### Calculated distance to the site's neighbours and change in volume per atom across point defects in crystals that contain mercury

GPAW was used to compute the distance to the site's neighbours and change in volume per atom of 8 point defects in crystals that contain mercury with PBE. The table collects the results.

```
crystal      crystal structure                                            defect  mean distance to neighbours (Å)  change in volume (%)
Zn4Hg4SeS7                P3m1                                          14.3% Bi                             2.93                  4.32
MgHgSe2                   P3m1                                            25% Sb                             2.85                  5.08
Zn2Hg2SeS3                P3m1                        In-doped, cell of 48 atoms                             2.64                  1.62
CdHgSeS                    R3m                                            25% As                             2.61                 -0.38
ZnHgSeS                    R3m  14.3% Au, +3% biaxial strain in the (0001) plane                             2.57                 -0.48
Cd4Hg2Se3S3               P3m1                                            25% Ga                             2.51                 -0.82
Zn3Cd2Hg3S8               P3m1                                          16.7% Au                             2.48                  0.86
HgZnTe2                   P3m1                                           5.56% P                             2.41                 -2.60
```

At the top for distance to the site's neighbours stands Zn4Hg4SeS7 with 14.3% Bi, with 2.93 Å. At the bottom stands HgZnTe2 with 5.56% P, with 2.41 Å. Crystals with a larger distance to the site's neighbours mostly have a larger change in volume per atom as well. The rule is not strict, though. Not every crystal fits. ZnHgSeS with 14.3% Au has a larger distance to the site's neighbours than Zn3Cd2Hg3S8 with 16.7% Au, 2.57 Å against 2.48 Å. Yet its change in volume per atom is smaller, -0.48 % against 0.86 %.